## Molybdenum-doped crystals that contain oxygen: substitution energy and gap between filled and empty levels

Here we collect 12 molybdenum-doped crystals that contain oxygen and list their substitution energy and gap between filled and empty levels. All values were calculated with r2SCAN, using VASP.

```json
[
  {"crystal": "AgReO4", "crystal structure": "I4_1/a", "defect": "Mo-doped, cell of 24 atoms", "substitution energy (eV)": -0.2, "gap between filled and empty levels (eV)": 0.00},
  {"crystal": "K2NbBiO6", "crystal structure": "Fm-3m", "defect": "Mo-doped, cell of 40 atoms", "substitution energy (eV)": -5.7, "gap between filled and empty levels (eV)": 0.00},
  {"crystal": "LaAlO3", "crystal structure": "R-3c", "defect": "Mo-doped, cell of 40 atoms", "substitution energy (eV)": 5.0, "gap between filled and empty levels (eV)": 1.94},
  {"crystal": "YNbO4", "crystal structure": "P2/c", "defect": "Mo-doped, cell of 24 atoms", "substitution energy (eV)": 3.3, "gap between filled and empty levels (eV)": 0.62},
  {"crystal": "Mg3Nb6O11", "crystal structure": "P-3m1", "defect": "Mo-doped, cell of 40 atoms", "substitution energy (eV)": 1.5, "gap between filled and empty levels (eV)": 0.19},
  {"crystal": "ScTaO4", "crystal structure": "P2/c", "defect": "Mo-doped, cell of 24 atoms", "substitution energy (eV)": 4.1, "gap between filled and empty levels (eV)": 0.50},
  {"crystal": "Ca2Nb2O7", "crystal structure": "Fd-3m", "defect": "Mo-doped, cell of 44 atoms", "substitution energy (eV)": 3.4, "gap between filled and empty levels (eV)": 0.35},
  {"crystal": "ZnO", "crystal structure": "wurtzite", "defect": "Mo-doped, cell of 36 atoms", "substitution energy (eV)": 3.3, "gap between filled and empty levels (eV)": 0.00},
  {"crystal": "Cu2O", "crystal structure": "Pn-3m", "defect": "Mo-doped, cell of 48 atoms", "substitution energy (eV)": 1.8, "gap between filled and empty levels (eV)": 0.26},
  {"crystal": "LaTaO4", "crystal structure": "P2_1/c", "defect": "Mo-doped, cell of 24 atoms", "substitution energy (eV)": 4.0, "gap between filled and empty levels (eV)": 0.56},
  {"crystal": "ZrO2", "crystal structure": "P2_1/c", "defect": "Mo-doped, cell of 24 atoms", "substitution energy (eV)": 5.7, "gap between filled and empty levels (eV)": 1.69},
  {"crystal": "KNbO3", "crystal structure": "Amm2", "defect": "Mo-doped, cell of 30 atoms", "substitution energy (eV)": 3.2, "gap between filled and empty levels (eV)": 0.00}
]
```

If we sort the table by substitution energy, Mo-doped ZrO2 comes out on top with 5.7 eV and Mo-doped K2NbBiO6 at the bottom with −5.7 eV. A larger gap between filled and empty levels usually goes with a higher substitution energy in this table. This is a tendency, and it has exceptions. Mo-doped Mg3Nb6O11 and Mo-doped ZnO run against this: Mo-doped Mg3Nb6O11 has the larger gap between filled and empty levels (0.19 eV against 0.00 eV), yet its substitution energy is lower (1.5 eV against 3.3 eV). Look also at Mo-doped YNbO4 and Mo-doped ScTaO4. The gap between filled and empty levels is larger for Mo-doped YNbO4, with 0.62 eV against 0.50 eV for Mo-doped ScTaO4. The substitution energy of Mo-doped YNbO4, however, is lower: 3.3 eV for Mo-doped YNbO4 against 4.1 eV for Mo-doped ScTaO4. Each defect is taken as neutral, and any atom added or removed is exchanged with the pure element.